Point defects in crystals that contain nitrogen: distance to the site's neighbours and change in volume per atom

Listed are 10 point defects in crystals that contain nitrogen with their distance to the site's neighbours and change in volume per atom, as calculated with PET-MAD-S 1.6 in UPET.

\begin{tabular}{lrrrr}
\hline
crystal & crystal structure & defect & mean distance to neighbours (Å) & change in volume (\%) \\
\hline
Nb2N & CdI2 type & Ti-doped, cell of 27 atoms & 2.0987 & -0.51 \\
TaNbN2 & Pmm2 & 25\% C & 2.2374 & 1.63 \\
Nb3CN2 & P-6m2 & Ta-doped, cell of 24 atoms & 2.2149 & -0.14 \\
HfTaN2 & Amm2 & 16.7\% Zr & 2.2554 & 0.37 \\
TiMo3N4 & P-6m2 & S-doped, +1.5\% biaxial strain in the (0001) plane, cell of 32 atoms & 2.3478 & 1.22 \\
Zr4Al2CN & P-3m1 & P-doped, cell of 32 atoms & 2.4433 & 2.20 \\
TaMoN2 & P-3m1 & 25\% C & 2.1989 & 2.12 \\
ZrWN2 & P-6 & 11.1\% Bi & 2.3500 & 1.07 \\
HfTi2CN2 & I4/mmm & Se-doped, cell of 30 atoms & 2.4690 & 4.23 \\
Hf5C2N3 & R-3m & 16.7\% Si & 2.4686 & 3.62 \\
\hline
\end{tabular}

Where the change in volume per atom is larger, the distance to the site's neighbours is mostly larger as well. TaMoN2 with 25% C departs from this. Its change in volume per atom is larger than that of HfTaN2 with 16.7% Zr (2.12 % against 0.37 %), yet its distance to the site's neighbours is smaller (2.1989 Å against 2.2554 Å).

The distance to the site's neighbours is largest for Se-doped HfTi2CN2, at 2.4690 Å, and smallest for Ti-doped Nb2N, at 2.0987 Å. Separating the 3 crystals that contain niobium gives a mean distance to the site's neighbours of 2.1837 Å for them and 2.3619 Å for the rest.